The table covers 11 crystals of space group P2/m. Each row gives the density of states near the Fermi level, mean nearest-neighbour distance and density as calculated with r2SCAN in VASP.

```
crystal     DOS within 0.2 eV of the Fermi level (states/eV per atom)  mean nearest-neighbour distance (Å)  density (g/cm³)
Ta5Nb                                                           1.245                                 2.85             15.3
MoSnTe4                                                         0.615                                 2.77              6.7
WSnTe4                                                          0.490                                 2.77              7.3
InCuAu2Sn4                                                      0.393                                 2.72              9.3
TiAl                                                            0.646                                 2.71              3.8
HfWTe2Se2                                                       0.546                                 2.65              8.1
Al5Ni                                                           0.354                                 2.63              3.7
PdSnTe2S2                                                       0.192                                 2.61              6.0
Al5Ni2Ru3                                                       0.214                                 2.51              7.3
HfNb2VN4                                                        0.570                                 2.17              9.2
SrZn2N2                                                         0.173                                 2.09              5.5
```

The extremes of the mean nearest-neighbour distance are Ta5Nb at 2.85 Å and SrZn2N2 at 2.09 Å. There is a tendency for the density of states near the Fermi level to be higher where the mean nearest-neighbour distance is larger. The trend breaks for InCuAu2Sn4 and HfNb2VN4. Although InCuAu2Sn4 has the larger mean nearest-neighbour distance of the two (2.72 Å and 2.17 Å), its density of states near the Fermi level is lower, at 0.393 states/eV per atom against 0.570 states/eV per atom. A further exception is WSnTe4 compared with TiAl. Its mean nearest-neighbour distance is larger (2.77 Å vs. 2.71 Å), while its density of states near the Fermi level is lower (0.490 states/eV per atom vs. 0.646 states/eV per atom).